## Results for crystals of three elements: band gaps

Calculations with HSE03, run in VASP, provide the band gaps of the 7 crystals of three elements below. The geometries rest on a prior relaxation with r2SCAN, a different method from the one used for the values. The mean atomic mass listed here derives from the formula and needs no calculation.

| crystal | band gap (eV) | mean atomic mass (u) |
|---|---|---|
| ScPO4 (I4_1/amd) | 6.41 | 23.32 |
| Sr3WO6 (R-3) | 4.29 | 54.27 |
| HfTi3O8 (C2/m) | 3.13 | 37.51 |
| Sr4Se3S (Pm-3m) | 2.95 | 77.43 |
| HfTiO4 (R-3m) | 2.72 | 48.39 |
| LuNbO4 (P-4m2) | 2.69 | 55.31 |
| TlAg3Se2 (C2/m) | 0.94 | 114.32 |

In most pairs of crystals, the one with the larger band gap has the lower mean atomic mass. Against the trend, the mean atomic mass of Sr3WO6 is higher than that of HfTi3O8, 54.27 u against 37.51 u, although its band gap is larger, 4.29 eV against 3.13 eV. Of all entries, ScPO4 has the largest band gap (6.41 eV) and TlAg3Se2 the smallest band gap (0.94 eV).